The numbers below are calculated, not measured. They give volume per atom, formation energy and density for 8 crystals that contain strontium, from rMS-RPBEl runs in VASP 6.6.1.

| crystal | structure | volume per atom (Å³) | formation energy (eV/atom) | density (g/cm³) |
|---|---|---|---|---|
| SrCuAgGe2 | I-4m2 | 20.27 | -0.351 | 6.624 |
| SrCuAuGe2 | I-4m2 | 20.16 | -0.463 | 8.127 |
| Sr3ZnO | Pm-3m | 28.89 | -0.985 | 3.957 |
| SrPbO3 | cubic perovskite | 15.90 | -1.439 | 7.163 |
| Sr2ScRuO6 | Fm-3m | 13.22 | -2.336 | 5.243 |
| SrVO3 | cubic perovskite | 11.72 | -2.594 | 5.287 |
| Sr2SiO4 | I4/mmm | 12.48 | -2.647 | 5.082 |
| SrTaO3 | cubic perovskite | 13.42 | -2.666 | 7.836 |

Crystals with a higher formation energy mostly have a larger volume per atom as well. It's a tendency, not a rule. SrTaO3 and SrVO3 are a counterexample. With -2.594 eV/atom against -2.666 eV/atom, SrVO3 has the higher formation energy. But its volume per atom is smaller: 11.72 Å³, against 13.42 Å³ for SrTaO3. SrTaO3 has the lowest formation energy here, -2.666 eV/atom. At the other end is SrCuAgGe2, with -0.351 eV/atom.

One caveat: some of these crystals exist only on paper. Whether all of them can be made is not shown by these calculations.